Below are the minimum direct gap, electron affinity and ionisation energy of 10 films that contain hafnium. They were calculated with HSE06. The program was VASP. The structures used here were not relaxed with the same method. Their relaxation had been done with PBEsol.

| crystal | crystal structure | film | minimum direct gap (eV) | electron affinity (eV) | ionisation energy (eV) |
|---|---|---|---|---|---|
| HfTiO4(100) | Pmma | 3.9 Å | 4.66 | 3.78 | 8.174 |
| Hf3Se2O4(001) | – | 8 Å, Se at the surface | 2.13 | 4.53 | 6.304 |
| ZrHfS4(010) | P2_1/m | 5.6 Å | 1.54 | 3.97 | 5.499 |
| RbHfAgTe3(001) | P2_1/m | 10.0 Å | 1.48 | 3.98 | 5.468 |
| BaHfN2(11-20) | R3m | 7.3 Å | 1.38 | 2.09 | 3.437 |
| HfPtGe(110) | half-Heusler | 10.8 Å | 0.50 | 4.13 | 4.452 |
| ZrHfSe4(100) | I-4m2 | 7.9 Å | 1.44 | 4.79 | 5.876 |
| HfTiTeO3(001) | – | 7 Å, Te at the surface | 1.32 | 4.26 | 5.370 |
| HfO2(010) | P2_1/c | 10.3 Å | 2.93 | 1.67 | 4.597 |
| HfSnS3(010) | Pnma | 7.4 Å | 2.31 | 4.12 | 6.350 |

Where the minimum direct gap is larger, the ionisation energy is usually higher too. Compare HfO2(010) with ZrHfSe4(100). The minimum direct gap is larger for HfO2(010) (2.93 eV against 1.44 eV). The ionisation energy is lower for HfO2(010) (4.597 eV against 5.876 eV). This runs against the tendency. The largest minimum direct gap belongs to HfTiO4(100). The smallest minimum direct gap belongs to HfPtGe(110).